Calculated values: work function, density of states near the Fermi level, surface energy and mean nearest-neighbour distance of films with (11-20) faces that contain nitrogen

Below, 15 films with (11-20) faces that contain nitrogen with their work function, density of states near the Fermi level, surface energy and mean nearest-neighbour distance, each value calculated at the r2SCAN level in VASP.

```
crystal,crystal structure,film,work function (eV),DOS within 0.2 eV of the Fermi level (states/eV per atom),surface energy (J/m²),mean nearest-neighbour distance (Å)
TaNbCN(11-20),P3m1,7.4 Å,4.34,0.567,2.88,2.131
Ta2CN(11-20),P3m1,9.7 Å,3.86,0.408,1.61,2.026
NbAlN2(11-20),R-3m,8.7 Å,3.36,0.151,2.73,1.992
TiAlN2(11-20),R-3m,7.2 Å,3.68,0.379,3.06,1.985
TaN(11-20),WC type,10.2 Å,4.57,0.407,3.45,2.166
ScCu2IN2(11-20),P-6m2,4.8 Å,4.79,0.783,0.60,2.055
TaNbN2(11-20),P-6m2,5.9 Å,4.33,0.583,3.23,2.107
Hf2CN(11-20),R-3m,4.8 Å,3.40,0.466,3.65,2.208
HfTaN2(11-20),P-6m2,7.5 Å,4.21,0.471,2.53,2.112
Ti4CN3(11-20),R-3m,7.5 Å,3.23,0.394,3.17,2.031
ZrTiN2(11-20),P-6m2,9.1 Å,3.64,0.406,2.55,2.088
NbN(11-20),WC type,7.3 Å,4.11,0.527,3.17,2.144
ZrHfN2(11-20),P-6m2,6.3 Å,3.92,0.461,2.56,2.123
Zr2CN(11-20),R-3m,8.2 Å,2.93,0.249,3.13,2.213
Ca2N(11-20),R-3m,9.0 Å,2.26,0.285,0.95,2.289
```

Work function tends to follow density of states near the Fermi level: the entries with a higher density of states near the Fermi level mostly show a larger work function. NbN(11-20) goes against this: its density of states near the Fermi level is higher than that of TaN(11-20) (0.527 states/eV per atom against 0.407 states/eV per atom), yet its work function is smaller (4.11 eV against 4.57 eV). Density of states near the Fermi level ranges from 0.151 states/eV per atom for NbAlN2(11-20) to 0.783 states/eV per atom for ScCu2IN2(11-20).